Computed with PBE (Quantum ESPRESSO): substitution energy and gap between filled and empty levels for 10 point defects in crystals that contain chlorine.

```
crystal	crystal structure	defect	substitution energy (eV)	gap between filled and empty levels (eV)
CrCl3	–	Mg-doped, sheet, cell of 32 atoms	-0.872	0.0
KAuCl4	P2_1/c	Zn-doped, cell of 24 atoms	-0.692	0.2
CuAg3Cl4	P-43m	Zn-doped, cell of 32 atoms	-0.202	0.0
LuBi2ClO4	P4/mmm	Br-doped, cell of 32 atoms	0.320	1.5
Mg2ZnCl6	–	Br-doped, sheet, cell of 27 atoms	0.365	4.5
LaCl3	P6_3/m	Br-doped, cell of 24 atoms	0.479	3.7
Na4AgCl5	Immm	I-doped, cell of 30 atoms	0.876	2.6
Na2HCl	C2/m	O-doped, +0.5% biaxial strain in the (10-10) plane, cell of 36 atoms	2.388	0.2
Li4AgCl5	R-3m	Hg-doped, cell of 30 atoms	3.902	0.0
ScAlCl6	R-3	Hg-doped, cell of 32 atoms	5.034	0.0
```

In this set, the substitution energy shows no clear trend with the gap between filled and empty levels.

Energies refer to neutral defects, and the pure elements serve as the reservoir for exchanged atoms.